### Worked example: the electron affinity, ionisation energy and band gap of films with (010) faces

In this example we consider 14 films with (010) faces. For each of them the electron affinity, ionisation energy and band gap were calculated at the rev-vdW-DF2 level using CP2K 2026.2, and the results are collected in the following table. These calculations start from crystal structures that had been relaxed with r2SCAN.

| crystal | crystal structure | film | electron affinity (eV) | ionisation energy (eV) | band gap (eV) |
|---|---|---|---|---|---|
| Y2Si2O7(010) | P2_1/c | 5.4 Å | 2.76 | 6.3 | 3.6 |
| TaTlS3(010) | Pnma | 6.9 Å | 4.13 | 6.2 | 2.0 |
| LiInSe2(010) | Pna2_1 | 12.6 Å | 4.38 | 6.2 | 1.8 |
| GaAlN2(010) | Cm | 7.9 Å | 3.69 | 5.9 | 2.2 |
| BaTiAg2S4(010) | I222 | 7.0 Å | 4.56 | 5.8 | 1.2 |
| MgSiN2(010) | Pna2_1 | 9.7 Å | 2.86 | 5.7 | 2.9 |
| Al2GaAsP2(010) | Imm2 | 5.9 Å | 5.20 | 5.6 | 0.4 |
| AlGa3PN3(010) | Cm | 6.7 Å | 3.98 | 5.5 | 1.5 |
| RuPSe(010) | P2_1/c | 5.9 Å | 4.86 | 5.1 | 0.2 |
| GaIn2AsP2(010) | Imm2 | 18.4 Å | 4.44 | 5.1 | 0.6 |
| Al4GaSb5(010) | Imm2 | 10.9 Å | 4.24 | 4.9 | 0.6 |
| ScAl5N6(010) | C2/m | 8.8 Å | 4.01 | 4.8 | 0.8 |
| Sc3In2N5(010) | Immm | 6.8 Å | 3.02 | 4.3 | 1.2 |
| Sr3As4(010) | Fdd2 | 13.3 Å | 2.86 | 3.5 | 0.7 |

The table suggests an inverse connection between band gap and electron affinity. Crystals with a larger band gap usually show a smaller electron affinity. Not every crystal fits this picture. For TaTlS3(010) the band gap is 2.0 eV, which is larger than the 0.7 eV of Sr3As4(010), but for Sr3As4(010) the electron affinity is 2.86 eV, and that of TaTlS3(010), 4.13 eV, is larger. Among these crystals, the electron affinity is largest for Al2GaAsP2(010) and smallest for Y2Si2O7(010), with values of 5.20 eV and 2.76 eV respectively. Of the crystals in the table, 4 contain phosphorus. Their mean electron affinity is 4.62 eV, whereas the remaining crystals have a mean of 3.65 eV.